Films with (010) faces and their calculated band gap, electron affinity and ionisation energy

This table holds calculated values of the band gap, electron affinity and ionisation energy for 6 films with (010) faces, obtained with HSE06@PBE in GPAW 26.7.0. A relaxation with PBEsol provides the crystal structures used here.

| crystal | crystal structure | film | band gap (eV) | electron affinity (eV) | ionisation energy (eV) |
|---|---|---|---|---|---|
| Al2InSbAs2(010) | Imm2 | 8.5 Å | 1.131 | 3.9 | 5.00 |
| Al6SbAsP4(010) | Cm | 17.9 Å | 1.214 | 4.2 | 5.46 |
| AlB3PN3(010) | Cm | 7.0 Å | 2.125 | 3.7 | 5.83 |
| AlGa5P6(010) | Cm | 11.5 Å | 1.763 | 4.1 | 5.84 |
| Li5BrCl4(010) | Immm | 10.3 Å | 6.001 | 1.0 | 7.01 |
| ZrGeO4(010) | Cmmm | 6.7 Å | 3.690 | 5.2 | 8.84 |

On the whole, the ionisation energy rises with the band gap, with some exceptions. The tendency does not hold for AlB3PN3(010) and AlGa5P6(010). With 2.125 eV against 1.763 eV, AlB3PN3(010) has the larger band gap, yet its ionisation energy is lower: 5.83 eV against 5.84 eV. The mean band gap is 1.701 eV among the 3 crystals that contain phosphorus and 3.607 eV among the others. The band gap is largest for Li5BrCl4(010), at 6.001 eV, and smallest for Al2InSbAs2(010), at 1.131 eV.